## Estimated Vickers hardness and Debye temperature in crystals of two elements

This table gives calculated estimated Vickers hardness and Debye temperature of 9 crystals of two elements. The calculations were done with PET-OMat-S in UPET.

```
crystal	estimated Vickers hardness (GPa)	elastic Debye temperature (K)
Si5Ge (P3m1)	9	543
Si3C5 (P-43m)	31	1240
Si3Sn (Cmcm)	7	405
Ge7Sn3 (Imm2)	5	273
Si4C (C2/m)	11	692
Si3C (Imm2)	12	722
AlAs (zinc blende)	6	385
Sn3N4 (Fd-3m)	14	502
SiC (zinc blende)	28	1143
```

A higher estimated Vickers hardness tends to come with a higher Debye temperature. Compare Sn3N4 and Si4C. With 14 GPa, the estimated Vickers hardness of Sn3N4 is higher than the 11 GPa of Si4C, yet its Debye temperature, 502 K, is lower than 692 K. No crystal in the table exceeds the Debye temperature of Si3C5, 1240 K, and none falls below that of Ge7Sn3, 273 K.